Calculated mean nearest-neighbour distance, density and formation energy of crystals of three elements

We look at 10 crystals of three elements in this table. The columns hold the mean nearest-neighbour distance, density and formation energy. Every value was calculated with GPAW using PBEsol.

| crystal | structure | mean nearest-neighbour distance (Å) | density (g/cm³) | formation energy (eV/atom) |
|---|---|---|---|---|
| In2Si2O7 | C2/m | 1.730 | 4.973 | -2.277 |
| Mg2GeO4 | P-3m1 | 1.864 | 3.953 | -2.329 |
| Y2AlAs3 | P-6m2 | 2.798 | 5.299 | -0.940 |
| VMnO3 | R3c | 1.948 | 5.068 | -1.913 |
| Cu2AgAu | P3m1 | 2.597 | 12.340 | 0.068 |
| ScSbO3 | R3m | 2.014 | 4.919 | -2.439 |
| LuTi3H8 | Pm-3m | 1.933 | 5.880 | -0.595 |
| Co2PdGe | Heusler | 2.518 | 10.028 | -0.053 |
| ZrNbB4 | Immm | 2.021 | 6.604 | -0.947 |
| CsGeI3 | R3m | 3.093 | 4.867 | -1.036 |

In this set, Cu2AgAu has the highest formation energy: 0.068 eV/atom. ScSbO3 lies at the other end, with -2.439 eV/atom. A rough rule holds in this set. A higher formation energy tends to come with a higher density. Treat it as a tendency only. Not every pair follows the trend. For CsGeI3 the formation energy is -1.036 eV/atom and the density is 4.867 g/cm³. For In2Si2O7 they are -2.277 eV/atom and 4.973 g/cm³. So CsGeI3 has the higher formation energy, but its density is lower.